Entries: 6 tin-doped crystals. Columns: substitution energy, distance to the site's neighbours and change in volume per atom, as calculated with PET-OMat-S in UPET 0.3.1.

\begin{tabular}{lrrrrr}
\hline
crystal & crystal structure & defect & substitution energy (eV) & mean distance to neighbours (Å) & change in volume (\%) \\
\hline
WSi2 & I4/mmm & Sn-doped, cell of 27 atoms & 2.24 & 2.7169 & 2.57 \\
MnGaGe & P4/nmm & Sn-doped, cell of 24 atoms & 0.80 & 2.7833 & 2.41 \\
CsAl3 & I-4m2 & Sn-doped, cell of 24 atoms & -0.47 & 2.7954 & 1.74 \\
Al3AsPN & Imm2 & Sn-doped, cell of 30 atoms & 1.47 & 2.5253 & 1.70 \\
Y5Si3 & P6\_3/mcm & Sn-doped, cell of 32 atoms & -0.01 & 3.2653 & 1.31 \\
Sc2BiP & P6\_3/mmc & Sn-doped, cell of 32 atoms & 0.02 & 3.0808 & -0.45 \\
\hline
\end{tabular}

In most cases a higher substitution energy comes with a smaller distance to the site's neighbours. The comparison between Sn-doped WSi2 and Sn-doped Al3AsPN breaks the pattern. The substitution energy is 2.24 eV for Sn-doped WSi2 and 1.47 eV for Sn-doped Al3AsPN, but the distance to the site's neighbours of Sn-doped WSi2, 2.7169 Å, is larger than the 2.5253 Å found for Sn-doped Al3AsPN. Sn-doped Y5Si3 has the largest distance to the site's neighbours (3.2653 Å), Sn-doped Al3AsPN the smallest (2.5253 Å).